This table collects PBEsol+D3(BJ) results for the density, band gap and mean nearest-neighbour distance of 6 crystals that contain oxygen. I performed the calculations with SIESTA. The column of mean atomic masses reflects only the composition given by each formula, not the calculations.

\begin{tabular}{lrrrr}
\hline
crystal & density (g/cm³) & band gap (eV) & mean atomic mass (u) & mean nearest-neighbour distance (Å) \\
\hline
KClO3 (P2\_1/m) & 2.5 & 4.987 & 24.5 & 1.766 \\
Si2GeO6 (C222) & 2.9 & 4.583 & 25.0 & 1.633 \\
MgZn2O3 (P-3m1) & 6.0 & 2.112 & 33.8 & 2.102 \\
MgZnO2 (Pmn2\_1) & 4.3 & 1.952 & 30.4 & 1.964 \\
NaLiBi2O6 (R3) & 7.2 & 0.587 & 54.4 & 2.115 \\
GeSnO4 (Pmmm) & 6.4 & 0.256 & 42.6 & 1.964 \\
\hline
\end{tabular}

At the upper end of the band gap values lies KClO3 with 4.987 eV. At the lower end lies GeSnO4 with 0.256 eV. A higher density mostly goes along with a smaller band gap in this set. Compare MgZn2O3 and MgZnO2. The density of MgZn2O3 is higher (6.0 g/cm³ against 4.3 g/cm³), but its band gap is larger (2.112 eV against 1.952 eV), contrary to the tendency. With PBEsol+D3(BJ), calculated band gaps generally come out below the measured ones.